## Table: effective electron mass and minimum direct gap for sheets that contain selenium

Below are the effective electron mass and minimum direct gap of 11 sheets that contain selenium. None of these numbers comes from experiment. They were all calculated in VASP at the r2SCAN level.

```json
[
  {"crystal": "Sc5BiTe7Se2", "electron mass (mₑ)": 0.597, "minimum direct gap (eV)": 1.03},
  {"crystal": "VReSe4", "electron mass (mₑ)": 0.617, "minimum direct gap (eV)": 1.16},
  {"crystal": "As6Te4Se4S", "electron mass (mₑ)": 0.128, "minimum direct gap (eV)": 1.32},
  {"crystal": "Bi4Te3Se3", "electron mass (mₑ)": 0.117, "minimum direct gap (eV)": 1.44},
  {"crystal": "Bi6Te4Se4S", "electron mass (mₑ)": 0.121, "minimum direct gap (eV)": 1.46},
  {"crystal": "Sc3BiTe3Se3", "electron mass (mₑ)": 0.863, "minimum direct gap (eV)": 1.52},
  {"crystal": "PdSe2", "electron mass (mₑ)": 0.705, "minimum direct gap (eV)": 1.68},
  {"crystal": "W2SeS3", "electron mass (mₑ)": 0.312, "minimum direct gap (eV)": 1.84},
  {"crystal": "Ga4Se3S", "electron mass (mₑ)": 0.249, "minimum direct gap (eV)": 2.57},
  {"crystal": "Ga6Se5S", "electron mass (mₑ)": 0.199, "minimum direct gap (eV)": 2.58},
  {"crystal": "Ga2SeS", "electron mass (mₑ)": 0.349, "minimum direct gap (eV)": 2.77}
]
```

For Ga2SeS the minimum direct gap is 2.77 eV. No crystal in the table goes above that. For Sc5BiTe7Se2 it is 1.03 eV, and none goes below. Look at the effective electron mass and minimum direct gap columns side by side. No clear trend appears in this set. In this table, 3 crystals contain gallium. Their mean minimum direct gap is 2.64 eV. The remaining crystals average 1.43 eV.